**Crystals that contain oxygen: calculated maximum atomic spin moments**

I ran PBE calculations in ABINIT for 8 crystals that contain oxygen, and the table below gives the maximum atomic spin moments that came out of them. The crystal structures themselves had been relaxed beforehand with PBEsol. Unlike the other columns, the mean atomic mass was not calculated but simply taken from the formula.

| crystal | max. spin moment of an atom (μB) | mean atomic mass (u) |
|---|---|---|
| BaHfFe2O6 (R3) | 3.7 | 52.4 |
| BaZrFe2O6 (R3) | 3.7 | 43.6 |
| NbRuO4 (Cmmm) | 0.2 | 43.0 |
| BaTiFe2O6 (R3) | 3.7 | 39.3 |
| ZnNi3O4 (Pm-3m) | 1.3 | 38.2 |
| NiO (rock salt) | 1.2 | 37.3 |
| ZnCuH4S2O10 (P-1) | 0.0 | 19.8 |
| CuH2SO5 (P-1) | 0.0 | 19.7 |

- Among the crystals that contain iron, of which there are 3, the mean maximum atomic spin moment comes to 3.7 μB. The other crystals have a mean of 0.5 μB.
- The mean atomic mass follows the maximum atomic spin moment fairly well, in the sense that crystals whose maximum atomic spin moment is larger mostly have a higher mean atomic mass too.
- Not every pair fits, though. ZnNi3O4 has a maximum atomic spin moment of 1.3 μB and NbRuO4 one of 0.2 μB, so ZnNi3O4 is the one with the larger maximum atomic spin moment, and still its mean atomic mass of 38.2 u is lower than the 43.0 u of NbRuO4.